Below are 16 crystals of four elements. For each one, the table gives volume per atom, formation energy and density. The values come from PBE+D3(BJ) calculations in GPAW.

| crystal | structure | volume per atom (Å³) | formation energy (eV/atom) | density (g/cm³) |
|---|---|---|---|---|
| GaInBAs3 | P6_3mc | 18.57 | 0.24 | 6.262 |
| W3MoTe7Se | Pm | 23.85 | −0.16 | 9.398 |
| Ga2Sb2Te3Se3 | Cm | 26.95 | −0.20 | 6.177 |
| GaHgSeS | P3m1 | 26.60 | −0.22 | 5.952 |
| GaTlTeSe | P3m1 | 30.10 | −0.22 | 6.630 |
| TaSbH2S6 | R3 | 17.52 | −0.23 | 4.712 |
| Sn2Te2SeS | Cm | 26.97 | −0.25 | 6.194 |
| TaFeP2Cl2 | P-6m2 | 16.60 | −0.43 | 6.163 |
| ReMo2SnS8 | P3m1 | 18.45 | −0.60 | 5.651 |
| ReMoSeS3 | P-6m2 | 17.49 | −0.64 | 7.237 |
| Bi3SbS4Br4 | Pm | 26.63 | −0.72 | 6.218 |
| Mo2TeSeS2 | Cm | 19.25 | −0.73 | 6.651 |
| TaSbAs2F2 | P-6m2 | 17.57 | −0.76 | 7.726 |
| W3MoSe4S4 | Pm | 18.63 | −0.78 | 8.109 |
| Ti2TeSe2S | P3m1 | 21.40 | −0.96 | 5.346 |
| Cs2Au2Br3Cl3 | Fmm2 | 32.32 | −1.12 | 5.168 |

GaInBAs3 has the highest formation energy, at 0.24 eV/atom. Cs2Au2Br3Cl3 has the lowest, at −1.12 eV/atom. There is no clear link between formation energy and density in these data. For the 4 crystals that contain gallium, the mean formation energy comes to −0.10 eV/atom. For all other crystals, it comes to −0.61 eV/atom.